## Calculated gap between filled and empty levels and change in volume per atom for point defects in crystals that contain oxygen

Listed are 14 point defects in crystals that contain oxygen with their gap between filled and empty levels and change in volume per atom, as calculated in the unnamed plane-wave code with r2SCAN.

| crystal | crystal structure | defect | gap between filled and empty levels (eV) | change in volume (%) |
|---|---|---|---|---|
| Bi2SeO2 | I4/mmm | Al-doped, cell of 25 atoms | 1.13 | -0.69 |
| Hf3SiO8 | Immm | Nb-doped, cell of 48 atoms | 0.46 | 2.40 |
| LiNbO2 | P6_3/mmc | F-doped, cell of 32 atoms | 0.00 | 0.92 |
| CdSnO3 | Pnma | 4.17% Se | 0.91 | 3.86 |
| GeO2 | P4_12_12 | Sn-doped, cell of 24 atoms | 3.82 | 3.62 |
| Cu2O | Pn-3m | 12.5% Ge | 0.00 | 1.27 |
| LiNbO3 | R3c | Si-doped, cell of 40 atoms | 0.07 | -0.60 |
| HfO2 | P4_2/nmc | 6.25% V | 0.80 | 0.27 |
| Ba2ZrHfO6 | P4/mmm | 8.33% F | 0.00 | 1.02 |
| ZrO2 | Pca2_1 | 12.5% Ca | 0.16 | 3.24 |
| LiTaO3 | R3c | Ag-doped, cell of 70 atoms | 1.34 | -0.28 |
| BaTiO3 | R3m | 11.1% Si | 2.85 | 1.21 |
| Ba3SnO | Pm-3m | N-doped, cell of 40 atoms | 0.00 | 0.68 |
| Y2Si2O7 | P2_1/m | Ge-doped, cell of 44 atoms | 5.58 | 0.87 |

The largest change in volume per atom was found for CdSnO3 with 4.17% Se, at 3.86 %. The smallest change in volume per atom was that of Al-doped Bi2SeO2, at -0.69 %. Across these crystals, the change in volume per atom showed no clear dependence on the gap between filled and empty levels. Of the crystals listed, 3 contain lithium. Their mean change in volume per atom was 0.01 %, that of the others 1.61 %.